## Electron affinity and minimum direct gap across films with (11-20) faces

Let's start with the table. It has 10 films with (11-20) faces, and the electron affinity and minimum direct gap for each come from calculations with PBE in SIESTA 5.4.2. One thing to keep in mind: the structures were relaxed beforehand with a different method, PBEsol.

```
crystal            crystal structure             film  electron affinity (eV)  minimum direct gap (eV)
ScGaHgO4(11-20)                  R3m            8.3 Å                     4.1                    1.728
Al3SbAs2(11-20)                 P3m1            8.3 Å                     4.1                    1.152
AlIn4As2P3(11-20)                R3m            8.3 Å                     3.8                    1.471
Al4C3(11-20)                    R-3m            8.3 Å                     3.7                    1.168
RbCd4As3(11-20)                 R-3m            8.9 Å                     3.7                    0.251
Ga3SbAsP(11-20)                 P3m1            4.1 Å                     3.5                    1.782
SiGe2Sn(11-20)                   R3m  8.2 Å, H-capped                     3.3                    1.279
YAlInN3(11-20)                  P3m1            9.7 Å                     3.0                    0.534
SrAl2Si2(11-20)                P-3m1            8.4 Å                     2.9                    0.843
LuCuS2(11-20)                   P3m1            3.8 Å                     2.9                    2.175
```

For minimum direct gap, the two ends are LuCuS2(11-20) at 2.175 eV and RbCd4As3(11-20) at 0.251 eV. Knowing the electron affinity of a crystal in this table doesn't really tell you much about its minimum direct gap.